Crystals of space group R3m that contain phosphorus and their band gaps

For 15 crystals of space group R3m that contain phosphorus, we compute the band gaps with WC, using Quantum ESPRESSO 7.5, and collect the results in the table below. For the geometry, we rely on a prior relaxation with PBEsol. Unlike the other columns, the mean atomic mass is not a calculated result but follows from the formula.

```
crystal	band gap (eV)	mean atomic mass (u)
K4HgAsP	0.86	66
TlSbPBr	0.00	109
GaInSbP	0.00	84
NaPCO	2.52	20
Al3In2As3P2	0.89	60
AlGa4Sb3P2	0.00	73
LuScPCl	0.00	72
Al2GaInP4	1.10	45
K3Li3AsP	1.07	31
B12SbP	2.55	20
Rb2K2ZnP2	0.89	54
Ga3InP4	0.97	56
In5As4P	0.00	90
Al2SbP	0.33	52
Ga5As4P	0.60	68
```

As a rule, the table shows a lower mean atomic mass for crystals whose band gap is larger. The trend breaks for Al3In2As3P2 and Al2SbP. Although the band gap of Al3In2As3P2 is larger (0.89 eV, compared with 0.33 eV for Al2SbP), the mean atomic mass of Al3In2As3P2 is higher (60 u, compared with 52 u).